Elastic constant C12, density and Debye temperature of selected crystals that contain iron

For 8 crystals that contain iron we give the elastic constant C12, density and Debye temperature. All values were computed with r2SCAN using the unnamed plane-wave code.

```
crystal         structure  C12 (GPa)  density (g/cm³)  elastic Debye temperature (K)
VFeBi        half-Heusler      95.39             10.3                          239.5
FeCu3S4             P-43m      24.84              4.1                          295.2
MnFePt6             Fm-3m     195.11             17.9                          300.3
FeRu2Sn           Heusler     167.96             10.6                          418.6
Fe6Ge2C             P-62m     163.92              8.2                          456.7
Fe6Ge2B             P-62m     125.67              8.0                          481.5
Sc2Al4FeGe2        I4/mmm      58.71              4.3                          483.8
V2FeMo            Heusler     126.03              8.2                          541.0
```

MnFePt6 has the highest density in the table (17.9 g/cm³) and FeCu3S4 the lowest (4.1 g/cm³). The density and the elastic constant C12 tend to rise together. Compare VFeBi with Fe6Ge2C: the density is 10.3 g/cm³ and 8.2 g/cm³ respectively, so VFeBi has the higher density, yet its elastic constant C12 is lower (95.39 GPa against 163.92 GPa).